Here are 7 crystals of space group R3m that contain oxygen, each with its maximum atomic spin moment, density and mean nearest-neighbour distance as calculated by PBE. The calculations were run in GPAW.

| crystal | max. spin moment of an atom (μB) | density (g/cm³) | mean nearest-neighbour distance (Å) |
|---|---|---|---|
| FeAsO3 | 3.760 | 4.43 | 1.87 |
| AlFeAs2O6 | 3.952 | 4.29 | 1.86 |
| Al3Fe3Te4O4 | 3.041 | 5.43 | 2.14 |
| Fe3PO7 | 3.996 | 3.81 | 1.76 |
| CdCoO2 | 2.484 | 5.96 | 2.02 |
| Al3Fe3S4O4 | 3.082 | 3.90 | 2.05 |
| Al3Fe3Se4O4 | 2.865 | 5.14 | 2.09 |

No crystal here exceeds Fe3PO7 in maximum atomic spin moment, which reaches 3.996 μB, and none falls below CdCoO2, at 2.484 μB. Crystals with a larger maximum atomic spin moment tend to have a lower density. Compare FeAsO3 and Al3Fe3S4O4: the maximum atomic spin moment is larger for FeAsO3 (3.760 μB, against 3.082 μB), while the density is higher (4.43 g/cm³, against 3.90 g/cm³). In the series Al3Fe3S4O4 3.082 μB, Al3Fe3Se4O4 2.865 μB, Al3Fe3Te4O4 3.041 μB, only one element changes, moving down a group of the periodic table, but the maximum atomic spin moment does not rise or fall consistently. Al3Fe3Te4O4 and Al3Fe3S4O4 are a near match in maximum atomic spin moment (3.041 μB and 3.082 μB) but not in density, which is 5.43 g/cm³ for Al3Fe3Te4O4 and 3.90 g/cm³ for Al3Fe3S4O4. It is known that PBE gives slightly too large volumes, and hence slightly too low densities. A calculation of this sort does not reveal whether all of these crystals can be synthesised. Several may exist only on paper.